The table below lists the net spin moment per atom and density of 9 crystals that contain nickel, calculated with LAK in VASP.

| crystal | net moment per atom (μB) | density (g/cm³) |
|---|---|---|
| CoNi2Pt (C2/m) | 1.01 | 12.120 |
| Fe3Ni2Pt (P4/mmm) | 1.85 | 10.353 |
| Fe2NiSn (F-43m) | 1.50 | 8.447 |
| FeNi (CsCl type) | 1.93 | 7.848 |
| CdNiO2 (P4/mmm) | 0.00 | 7.142 |
| NiO (rock salt) | 1.00 | 6.513 |
| Ba2NiMoO6 (Fm-3m) | 0.20 | 6.459 |
| MnNiO2 (P2/m) | 0.00 | 5.895 |
| VNiSi (half-Heusler) | 0.33 | 5.494 |

The density is highest for CoNi2Pt (12.120 g/cm³) and lowest for VNiSi (5.494 g/cm³). In general, a larger net spin moment per atom is accompanied by a higher density. One departure from the trend involves FeNi and CoNi2Pt: FeNi has the larger net spin moment per atom of the two (1.93 μB versus 1.01 μB) but the lower density (7.848 g/cm³ versus 12.120 g/cm³). Although CoNi2Pt and NiO have nearly the same net spin moment per atom (1.01 μB and 1.00 μB), their density differs markedly (12.120 g/cm³ and 6.513 g/cm³). Separating the 4 crystals that contain oxygen from the others gives mean values of the density of 6.502 g/cm³ and 8.852 g/cm³, respectively.